## Table of volume per atom, density and minimum direct gap for crystals that contain yttrium

I computed the volume per atom, density and minimum direct gap of 11 crystals that contain yttrium at the PBEsol level with VASP 6.6.1, and the table below summarizes the values. Unlike the other columns, the mean atomic mass was not calculated but obtained from the formula.

| crystal | volume per atom (Å³) | mean atomic mass (u) | density (g/cm³) | minimum direct gap (eV) |
|---|---|---|---|---|
| Y3Au3Sb4 (I-43d) | 23.51 | 134.47 | 9.498 | 0.80 |
| YTaO4 (P-4m2) | 11.24 | 55.64 | 8.217 | 2.79 |
| Y3ScNi4Sb4 (P-43m) | 20.03 | 86.12 | 7.139 | 0.27 |
| Y3BiSe2O4 (Amm2) | 17.37 | 69.76 | 6.669 | 2.06 |
| LaYO3 (R-3c) | 15.11 | 55.16 | 6.061 | 4.28 |
| CaYGaO4 (I4mm) | 11.82 | 37.53 | 5.271 | 4.23 |
| YN (P6_3/mmc) | 16.75 | 51.46 | 5.102 | 0.85 |
| YScO3 (R3c) | 12.67 | 36.37 | 4.768 | 4.55 |
| YAlN2 (R3m) | 14.05 | 35.98 | 4.252 | 2.49 |
| Y2MgS4 (spinel) | 24.06 | 47.19 | 3.257 | 1.69 |
| YH3C3O6 (R3m) | 9.32 | 17.23 | 3.071 | 3.80 |

In this set, the minimum direct gap is largest for YScO3 and smallest for Y3ScNi4Sb4. There is a general tendency for the volume per atom to be smaller when the minimum direct gap is larger.

For LaYO3 and YTaO4, the trend is reversed: LaYO3 has the larger minimum direct gap of the two (4.28 eV and 2.79 eV), but the volume per atom of LaYO3 (15.11 Å³) is larger than that of YTaO4 (11.24 Å³). I find a mean minimum direct gap of 3.62 eV for the 6 crystals that contain oxygen, and 1.22 eV for the rest.